# Band gap and mean nearest-neighbour distance in a set of films that contain zinc

The band gap and mean nearest-neighbour distance shown below were not measured but calculated, with PBEsol in VASP, for 10 films that contain zinc.

```
crystal           crystal structure                     film  band gap (eV)  mean nearest-neighbour distance (Å)
Zn2AgAu(110)                Heusler                    6.6 Å           0.00                                 2.69
TiZn3(111)               Cu3Au type                    6.7 Å           0.00                                 2.68
Zn2Al16In3(100)                   –  14 Å, Zn at the surface           0.00                                 2.77
Mg15Zn2Ag3(0001)                  –  12 Å, Zn at the surface           0.00                                 2.97
ZnCdO2(010)                  Pmc2_1                   12.0 Å           0.44                                 2.00
ZnCdTeSe(110)                     –   9 Å, Se at the surface           1.26                                 2.53
ZnSiN2(11-20)                  P3m1                    6.1 Å           1.32                                 1.75
Mg3ZnO4(010)                   C2/m                    7.5 Å           1.35                                 2.03
ZnCd2SeS2(100)                I-4m2                    8.1 Å           1.52                                 2.41
Zn2AsI(11-20)                  P3m1                    4.2 Å           2.66                                 2.41
```

As a rule of thumb for this table, a larger mean nearest-neighbour distance mostly comes with a smaller band gap, even if not every pair of crystals follows it. Not every pair follows the trend, however. Zn2AsI(11-20) has a larger mean nearest-neighbour distance than ZnSiN2(11-20), with 2.41 Å compared with 1.75 Å, but its band gap of 2.66 eV is larger than the 1.32 eV of ZnSiN2(11-20).